Calculations with Quantum ESPRESSO at the PBEsol level yielded the electron affinity, ionisation energy, band gap and surface energy reported below for 15 films that contain phosphorus.

| crystal | crystal structure | film | electron affinity (eV) | ionisation energy (eV) | band gap (eV) | surface energy (J/m²) |
|---|---|---|---|---|---|---|
| Ga4InP5(010) | Cm | 5.8 Å | 5.0 | 5.36 | 0.37 | 0.871 |
| B4PN3(11-20) | P3m1 | 4.0 Å | 4.9 | 5.10 | 0.15 | 1.105 |
| AlGa2SbP2(11-20) | P3m1 | 6.0 Å | 4.9 | 5.13 | 0.19 | 0.721 |
| In5As3P2(11-20) | R3m | 6.4 Å | 4.6 | 5.02 | 0.43 | 0.628 |
| In3Sb2P(11-20) | P3m1 | 6.7 Å | 4.5 | 4.83 | 0.31 | 0.476 |
| Ga2InP3(010) | Imm2 | 17.7 Å | 4.5 | 5.26 | 0.78 | 0.840 |
| AlGa4P5(100) | I-4m2 | 7.7 Å | 4.3 | 5.44 | 1.15 | 0.899 |
| GaIn2P3(100) | Imm2 | 8.1 Å | 4.0 | 5.26 | 1.24 | 0.712 |
| MgZnPI(11-20) | P3m1 | 8.5 Å | 4.0 | 5.59 | 1.58 | 0.299 |
| AlGa4AsP4(100) | Imm2 | 3.9 Å | 3.8 | 5.52 | 1.71 | 0.692 |
| Al2SbP(11-20) | R3m | 4.1 Å | 3.8 | 5.57 | 1.80 | 0.559 |
| Ga4InAs2P3(11-20) | R3m | 4.0 Å | 3.8 | 5.41 | 1.66 | 0.582 |
| AlInSbP(11-20) | P3m1 | 4.2 Å | 3.7 | 5.45 | 1.70 | 0.497 |
| InP(10-10) | wurtzite | 3.6 Å | 3.6 | 5.30 | 1.73 | 0.499 |
| AlPO4(100) | I-4 | 5.1 Å | 2.7 | 8.42 | 5.72 | 0.522 |

Across the table, the band gap generally runs opposite to the electron affinity: where the electron affinity is larger, the band gap is usually smaller. This trend does not hold for every pair, however. Of Al2SbP(11-20) and AlInSbP(11-20), Al2SbP(11-20) has the larger electron affinity (3.8 eV against 3.7 eV), yet its band gap (1.80 eV) is larger than that of AlInSbP(11-20) (1.70 eV). Of all entries, AlPO4(100) shows the largest band gap, 5.72 eV, and B4PN3(11-20) the smallest, 0.15 eV.